## Table of density of states near the Fermi level, maximum zone-centre phonon frequency without LO shift and volume per atom for crystals of two elements

Below are the density of states near the Fermi level, maximum zone-centre phonon frequency without LO shift and volume per atom of 6 crystals of two elements. All values were calculated with revTPSS using VASP 6.6.1.

| crystal | structure | DOS within 0.2 eV of the Fermi level (states/eV per atom) | max. phonon at Γ, no LO shift (cm⁻¹) | volume per atom (Å³) |
|---|---|---|---|---|
| YAs | rock salt | 0.11 | 186.1 | 24.343 |
| NiSi2 | fluorite | 0.30 | 340.0 | 12.937 |
| LuS | rock salt | 0.41 | 291.8 | 19.117 |
| NbMo2 | I4/mmm | 0.47 | 268.8 | 16.275 |
| LuTe | rock salt | 0.54 | 153.4 | 26.773 |
| NbMo | CsCl type | 0.59 | 262.8 | 16.468 |

Of the crystals in the table, LuTe has the largest volume per atom, at 26.773 Å³, and NiSi2 the smallest, at 12.937 Å³. Where the maximum zone-centre phonon frequency without LO shift is higher, the volume per atom is usually smaller. LuS and NbMo2 go against this. The maximum zone-centre phonon frequency without LO shift of LuS is higher (291.8 cm⁻¹ versus 268.8 cm⁻¹), but its volume per atom, 19.117 Å³, is larger than the 16.275 Å³ of NbMo2.